Each of the 17 crystals of space group Cmmm in the table was calculated with r2SCAN using VASP 6.6.1, and the columns give their formation energy and volume per atom.

| crystal | formation energy (eV/atom) | volume per atom (Å³) |
|---|---|---|
| Bi4TeSO4 | -0.9993 | 19.19 |
| GeSnS4 | -0.1621 | 21.67 |
| Al4CuRu | -0.3974 | 13.87 |
| HfW2N | -0.3661 | 14.61 |
| HfSn2Pb3O9 | -2.0071 | 13.73 |
| VW3Si8 | -0.3325 | 13.22 |
| WMo3 | 0.0047 | 15.78 |
| TiAuPd | -0.6118 | 16.03 |
| La3TiAl2O9 | -3.6109 | 11.33 |
| ZrSiGe2O8 | -2.4843 | 9.83 |
| Sr2I2O | -2.2723 | 31.11 |
| TiC3O8 | -0.2413 | 8.89 |
| HfNb7N8 | -1.2740 | 10.86 |
| GeSnO4 | -1.8579 | 10.72 |
| Nb3MoO8 | -2.6488 | 11.75 |
| IrRuO4 | -1.0941 | 10.59 |
| Sr3HfSn2S9 | -1.3167 | 24.79 |

Of the crystals listed, Sr2I2O has the largest volume per atom, 31.11 Å³, and TiC3O8 the smallest, 8.89 Å³. If the crystals are sorted by formation energy, their volume per atom shows no clear pattern. Taking the 3 crystals that contain sulfur as one group and the rest as another, the mean volume per atom comes to 21.88 Å³ and 13.74 Å³.